### Ionisation energy, minimum direct gap and mean nearest-neighbour distance of films with (110) faces

This table contains calculated values of ionisation energy, minimum direct gap and mean nearest-neighbour distance for 12 films with (110) faces. All calculations were done in GPAW 26.7.0 using PBE.

```
crystal,crystal structure,film,ionisation energy (eV),minimum direct gap (eV),mean nearest-neighbour distance (Å)
ZnF2(110),rutile,10.2 Å,8.142,3.0,2.0142
In2Ge2O7(110),C2/m,5.3 Å,7.402,1.7,1.8523
BeSe(110),zinc blende,3.7 Å,6.325,4.0,2.1433
NbNO(110),I4_1md,8.4 Å,6.276,1.7,1.8762
SiSe2(110),I-42d,12.1 Å,6.177,2.0,2.2593
GeSe2(110),I-42d,8.6 Å,6.109,1.5,2.3181
AlP(110),zinc blende,3.9 Å,6.056,2.4,2.3030
CdSe(110),zinc blende,6.6 Å,5.655,1.4,2.6261
CsRb2I3(110),–,"10 Å, Rb at the surface",5.063,3.0,3.9071
B2SbP(110),–,"8 Å, P at the surface",4.897,0.4,2.0485
MgSnPb4S6(110),P2/m,10.8 Å,4.639,0.7,2.6919
Ga5Bi2Sb3(110),–,"11 Å, Bi at the surface",4.135,0.5,2.6853
```

There is a tendency for the minimum direct gap to be larger in crystals whose ionisation energy is higher. This does not hold for In2Ge2O7(110) and CsRb2I3(110): In2Ge2O7(110) has the higher ionisation energy of the two, 7.402 eV compared with 5.063 eV, while its minimum direct gap of 1.7 eV is smaller than the 3.0 eV of CsRb2I3(110). NbNO(110) and AlP(110) form another exception. Although NbNO(110) has a higher ionisation energy than AlP(110) (6.276 eV and 6.056 eV), the minimum direct gap of NbNO(110) (1.7 eV) is smaller than that of AlP(110) (2.4 eV). With 4.0 eV, BeSe(110) has the largest minimum direct gap in the table, while B2SbP(110) has the smallest, 0.4 eV. The ionisation energy of BeSe(110) is 6.325 eV and that of NbNO(110) is 6.276 eV, almost equal. Their minimum direct gaps differ clearly, 4.0 eV against 1.7 eV.